Crystals of the Cu3Au type: density and lattice parameter a

The table lists 15 crystals of the Cu3Au type with their density and lattice parameter a. We calculate all values with MACE-MPA-0 in MACE.

| crystal | density (g/cm³) | a (Å) |
|---|---|---|
| TiCo3 | 7.99 | 3.601 |
| Ni3Sb | 9.57 | 3.725 |
| Rh3Ru | 12.07 | 3.834 |
| Ir3Mo | 19.17 | 3.877 |
| Li3As | 2.55 | 3.964 |
| AgP3 | 5.16 | 4.012 |
| Nb3Ni | 8.56 | 4.030 |
| MgTi3 | 3.90 | 4.151 |
| Ti3Sn | 6.05 | 4.160 |
| Li3Ti | 1.58 | 4.163 |
| InAg3 | 9.58 | 4.235 |
| Zr3Ag | 7.43 | 4.402 |
| TmMg3 | 4.03 | 4.636 |
| Cd3Pb | 8.84 | 4.677 |
| SrBi3 | 9.05 | 5.081 |

The lattice parameter a of SrBi3 is 5.081 Å. This is the largest value here. The smallest value belongs to TiCo3, at 3.601 Å. In this table the lattice parameter a and the density show no clear relation. A similar lattice parameter a does not mean a similar density. Rh3Ru has 3.834 Å and Ir3Mo has 3.877 Å, but the density is 12.07 g/cm³ for Rh3Ru and 19.17 g/cm³ for Ir3Mo.